For this part of the work we calculated the distance to the site's neighbours and change in volume per atom of 10 point defects in crystals that contain selenium, using MACE-MPA-0+D3(BJ) as implemented in MACE, and the results are collected in the table below.

```
crystal,crystal structure,defect,mean distance to neighbours (Å),change in volume (%)
GaIn3Se4,P3m1,"6.25% Sb, −2% biaxial strain in the (0001) plane",2.79,0.15
WMoSe2S2,P-6m2,"Te-doped, cell of 24 atoms",2.70,2.93
AlInSe2,Cm,16.7% Zn,2.65,-7.53
Ga2Se3,I4_1md,"Cl-doped, cell of 40 atoms",2.55,-0.75
In2SeS,P-6m2,"Zn-doped, cell of 32 atoms",2.53,-0.41
WSe2,P6_3/mmc,"V-doped, cell of 24 atoms",2.50,0.35
GaSe,P-6m2,"Zn-doped, +1% biaxial strain in the (0001) plane, cell of 32 atoms",2.47,0.08
LiIn2CuSe4,I-4,25% Ti,2.44,-1.92
Ga8Se5S3,P3m1,4.17% Si,2.38,-0.67
MoSeS,P3m1,25% V,2.37,-0.04
```

The largest change in volume per atom in the table belongs to Te-doped WMoSe2S2 (2.93 %), and the smallest to AlInSe2 with 16.7% Zn (−7.53 %). We see no clear relation between the distance to the site's neighbours and the change in volume per atom in this table.